The elastic constant C12, formation energy, maximum zone-centre phonon frequency without LO shift and density shown in the table for 8 crystals of space group P3m1 are not measured but computed, using AM05 as implemented in SIESTA.

```
crystal	C12 (GPa)	formation energy (eV/atom)	max. phonon at Γ, no LO shift (cm⁻¹)	density (g/cm³)
CdCuS2	53.56	-0.249	317	4.79
ZnSiN2	126.11	-0.729	1004	4.82
AlGaInAs3	38.24	-0.307	363	4.84
Zn6Se5S	57.67	-0.625	339	5.15
Zn2HgS3	44.87	-0.491	331	5.42
GaIn2Sb3	27.05	-0.107	208	5.51
TiHgN2	121.24	-0.515	824	8.11
WMoN2	209.02	-0.346	755	11.04
```

On the whole, the maximum zone-centre phonon frequency without LO shift and the elastic constant C12 rise together: where the maximum zone-centre phonon frequency without LO shift is higher, the elastic constant C12 is mostly higher too, with some exceptions. Compare AlGaInAs3 with CdCuS2: AlGaInAs3 has the higher maximum zone-centre phonon frequency without LO shift, 363 cm⁻¹ against 317 cm⁻¹, while its elastic constant C12 of 38.24 GPa is lower than the 53.56 GPa of CdCuS2. The elastic constant C12 ranges from 27.05 GPa for GaIn2Sb3 up to 209.02 GPa for WMoN2, so these two crystals mark the lowest and the highest elastic constant C12 in the table.